# Sheets that contain tellurium compared by mean nearest-neighbour distance and energy above the bulk

Here we have 6 sheets that contain tellurium, and for each one the mean nearest-neighbour distance and energy above the bulk were calculated with PET-MAD-S 1.6+D3(BJ), using UPET.

```
crystal               form  mean nearest-neighbour distance (Å)  energy above the bulk (J/m²)
Mo2TeSe3      single layer                                2.555                          0.43
ScSb3Te4Se2   single layer                                2.807                          0.35
Bi2Sb4Te3Se6  single layer                                2.858                          0.35
LaScTe3           3 layers                                2.893                          0.27
BiSbTe3       single layer                                3.001                          0.35
Bi2Te3        single layer                                3.093                          0.33
```

On the whole, the larger the mean nearest-neighbour distance, the lower the energy above the bulk, as a rule rather than without fail. Compare BiSbTe3 with LaScTe3. The mean nearest-neighbour distance is larger for BiSbTe3 (3.001 Å against 2.893 Å), but the energy above the bulk of BiSbTe3 is higher (0.35 J/m² against 0.27 J/m²).